# Crystals that contain manganese compared by density of states near the Fermi level and maximum atomic spin moment

Here are 11 crystals that contain manganese with their density of states near the Fermi level and maximum atomic spin moment. The values come from PBEsol calculations run in ABINIT 10.8.3. Mean atomic mass is just worked out from the formula, so it isn't a computed result like the other columns.

| crystal | structure | mean atomic mass (u) | DOS within 0.2 eV of the Fermi level (states/eV per atom) | max. spin moment of an atom (μB) |
|---|---|---|---|---|
| YScMn2O6 | P-3m1 | 34 | 0.13 | 3.443 |
| Mn2CoO3 | Immm | 36 | 0.55 | 3.954 |
| Mn2GaB2 | Cmmm | 40 | 0.61 | 0.388 |
| MnSi | P2_13 | 42 | 0.65 | 0.960 |
| LuScMn2O6 | P-3m1 | 43 | 0.14 | 3.390 |
| YMnS3 | cubic perovskite | 48 | 0.26 | 3.049 |
| Mn3GaC | Pm-3m | 49 | 0.73 | 1.312 |
| Mn3SnC | Pm-3m | 59 | 0.77 | 1.068 |
| MnZn | CsCl type | 60 | 0.51 | 2.699 |
| MnRh2Sn | Heusler | 95 | 0.50 | 3.631 |
| Mn2GaAgTe4 | I-42m | 100 | 0.19 | 4.043 |

The maximum atomic spin moment ranges from 0.388 μB for Mn2GaB2 up to 4.043 μB for Mn2GaAgTe4. There is a general tendency for the maximum atomic spin moment to be smaller where the density of states near the Fermi level is higher, with some exceptions. Mn2CoO3 doesn't fit that tendency. Its density of states near the Fermi level is higher than that of LuScMn2O6 (0.55 states/eV per atom against 0.14 states/eV per atom), yet its maximum atomic spin moment is larger (3.954 μB against 3.390 μB). Likewise for Mn3GaC and Mn2GaB2, the density of states near the Fermi level is higher for Mn3GaC (0.73 states/eV per atom, compared with 0.61 states/eV per atom for Mn2GaB2), and still the maximum atomic spin moment of Mn3GaC is larger (1.312 μB, compared with 0.388 μB). Taking the 3 crystals that contain oxygen as one group, their mean maximum atomic spin moment is 3.596 μB, while the other crystals average 2.144 μB.